For 10 crystals that contain selenium, the following table gives the band gaps as calculated with revPBE in Quantum ESPRESSO. All calculations start from crystal structures relaxed with PBE. The mean atomic mass is not a result of the calculations. It follows directly from the formula.

| crystal | band gap (eV) | mean atomic mass (u) |
|---|---|---|
| Cd4TeSe3 (P3m1) | 0.18 | 101.8 |
| Cd3HgSeS3 (P3m1) | 0.21 | 89.1 |
| Ti2Pt2SeS7 (Cm) | 0.45 | 65.8 |
| Pb2SeS (R-3m) | 0.53 | 131.4 |
| Zn3Cd3Te2Se2S2 (Pm) | 0.60 | 84.2 |
| NaCrSe2 (R-3m) | 0.78 | 58.2 |
| Pt2Sn2SeS7 (Cm) | 0.80 | 77.6 |
| Zn3TeSeS (Cm) | 1.08 | 72.5 |
| MgZn2Se3 (P3m1) | 1.51 | 65.3 |
| LaLuSe3 (P2_1/m) | 1.52 | 110.2 |

Looking down the band gap column, the largest value belongs to LaLuSe3 (1.52 eV) and the smallest to Cd4TeSe3 (0.18 eV). The mean atomic mass does not follow the band gap in any obvious way across this set of crystals. The mean band gap is 0.33 eV among the 3 crystals that contain cadmium, compared with 0.95 eV among the rest.